## The Young's modulus, mean nearest-neighbour distance and longitudinal speed of sound of crystals that contain tungsten

For each of 10 crystals that contain tungsten, the table gives the Young's modulus, mean nearest-neighbour distance and longitudinal speed of sound, computed with PET-OMAD-S using the UPET 0.3.1 code.

| crystal | structure | Young's modulus (GPa) | mean nearest-neighbour distance (Å) | longitudinal speed of sound (km/s) |
|---|---|---|---|---|
| NbW3 | P2/m | 260 | 2.745 | 4.8 |
| Ti2AlW | P4_2/mmc | 165 | 2.501 | 5.3 |
| Ni4W | I4/m | 259 | 2.505 | 5.5 |
| TiWAsP | Imm2 | 261 | 2.481 | 5.9 |
| TiWSi4 | Cmme | 247 | 2.615 | 6.6 |
| RbKW2O6 | Fm-3m | 309 | 2.134 | 6.8 |
| Zr3WN4 | P-6m2 | 355 | 2.201 | 6.8 |
| ReW2O9 | Cmmm | 280 | 1.886 | 7.2 |
| VWN2 | Imm2 | 496 | 2.114 | 7.2 |
| WMoO6 | P4/mmm | 306 | 1.898 | 8.2 |

Where the mean nearest-neighbour distance is larger, the longitudinal speed of sound is usually lower. The trend is not without exceptions. The mean nearest-neighbour distance of TiWSi4 is larger than that of Ti2AlW, 2.615 Å compared with 2.501 Å, but the longitudinal speed of sound of TiWSi4 is higher: 6.6 km/s against 5.3 km/s.